Listed here are band gaps for 10 crystals of space group F-43m. They were obtained from calculations with CP2K at the PBEsol level. The input structures were relaxed with PBE prior to this work. Unlike the other columns, the mean atomic mass is obtained from the formula and not computed.

```
crystal,mean atomic mass (u),band gap (eV)
BaSrHfTaO6,68.04,0.000
SiGe5N8,35.95,1.783
ZnCdCo4O8,38.68,0.535
InAgIr4O8,79.97,0.000
Na2CdSi,46.62,0.000
LaTiAlSnO6,42.85,1.923
CaCdCo4O8,36.87,0.551
BaSrHfRuO6,60.05,0.000
SrNbCrPbO6,53.57,0.831
BaSrHfNbO6,59.23,0.000
```

Averaged over the 3 crystals that contain barium, the band gap is 0.000 eV, against 0.803 eV for the remaining crystals. The mean atomic mass and the band gap broadly move in opposite directions: a higher mean atomic mass usually comes with a smaller band gap. LaTiAlSnO6 and CaCdCo4O8 do not follow this tendency. LaTiAlSnO6 has the higher mean atomic mass (42.85 u against 36.87 u), but its band gap (1.923 eV) is larger than that of CaCdCo4O8 (0.551 eV).

Band gaps from PBEsol are usually smaller than measured values. Calculations of this type do not show that all of these crystals can be made. Some have not been made and exist only on paper.